Below are 8 films with (11-20) faces. For each, work function and density of states near the Fermi level were computed with RPBE in GPAW. PBE was used for the relaxation that preceded these calculations.

| crystal | crystal structure | film | work function (eV) | DOS within 0.2 eV of the Fermi level (states/eV per atom) |
|---|---|---|---|---|
| ScVC2(11-20) | R-3m | 7.7 Å | 3.67 | 0.408 |
| VN(11-20) | WC type | 5.5 Å | 3.93 | 0.797 |
| RuBiO3(11-20) | R3c | 11.6 Å | 4.60 | 0.632 |
| HfMoC(11-20) | P3m1 | 6.3 Å | 3.23 | 0.708 |
| Al2AsP(11-20) | R-3m | 12.7 Å | 4.48 | 0.331 |
| Al3CuPt(11-20) | P3m1 | 8.5 Å | 4.54 | 0.293 |
| TiMoC(11-20) | P3m1 | 7.5 Å | 3.38 | 0.786 |
| Si3C(11-20) | R3m | 6.8 Å | 4.68 | 0.256 |

Density of states near the Fermi level and work function run in opposite directions, as a rule. A higher density of states near the Fermi level mostly comes with a smaller work function. One exception is VN(11-20). Its density of states near the Fermi level is higher than that of HfMoC(11-20), 0.797 states/eV per atom against 0.708 states/eV per atom. Yet its work function is larger, 3.93 eV against 3.23 eV. A further exception: RuBiO3(11-20) has a higher density of states near the Fermi level than Al2AsP(11-20) (0.632 states/eV per atom vs. 0.331 states/eV per atom), but its work function is larger (4.60 eV vs. 4.48 eV). At the top for density of states near the Fermi level stands VN(11-20), with 0.797 states/eV per atom. At the bottom stands Si3C(11-20), with 0.256 states/eV per atom.